# Table: change in volume per atom, substitution energy and distance to the site's neighbours for point defects in crystals that contain sulfur

We calculate change in volume per atom, substitution energy and distance to the site's neighbours for 8 point defects in crystals that contain sulfur with r2SCAN+rVV10, using the unnamed plane-wave code, and list them below.

| crystal | crystal structure | defect | change in volume (%) | substitution energy (eV) | mean distance to neighbours (Å) |
|---|---|---|---|---|---|
| Cu2ZnSnS4 | I-42m | Be-doped, cell of 32 atoms | −3.40 | −0.498 | 2.1360 |
| ZnS | P6_3mc | Ru-doped, cell of 32 atoms | 0.06 | 3.429 | 2.3378 |
| AgSbS | Pnma | P-doped, cell of 24 atoms | −0.53 | 1.160 | 2.4272 |
| Hg3TeS2 | P3m1 | Mn-doped, cell of 24 atoms | −1.43 | −1.401 | 2.5253 |
| Cu3AsS4 | I-42m | Bi-doped, cell of 32 atoms | 2.94 | 0.324 | 2.5702 |
| NbWS4 | P-6m2 | Bi-doped, cell of 24 atoms | 4.09 | 5.525 | 2.6602 |
| WS2 | P6_3/mmc | Ba-doped, cell of 24 atoms | 7.46 | 6.601 | 2.7298 |
| Cd2SeS | P4/nmm | As-doped, cell of 32 atoms | 0.62 | 2.328 | 2.7762 |

A larger change in volume per atom mostly goes with a higher substitution energy. Compare Bi-doped Cu3AsS4 with Ru-doped ZnS: the change in volume per atom of Bi-doped Cu3AsS4 is larger at 2.94 % (against 0.06 %), but its substitution energy of 0.324 eV is lower than the 3.429 eV of Ru-doped ZnS. At the top in substitution energy stands Ba-doped WS2 with 6.601 eV, at the bottom Mn-doped Hg3TeS2 with −1.401 eV.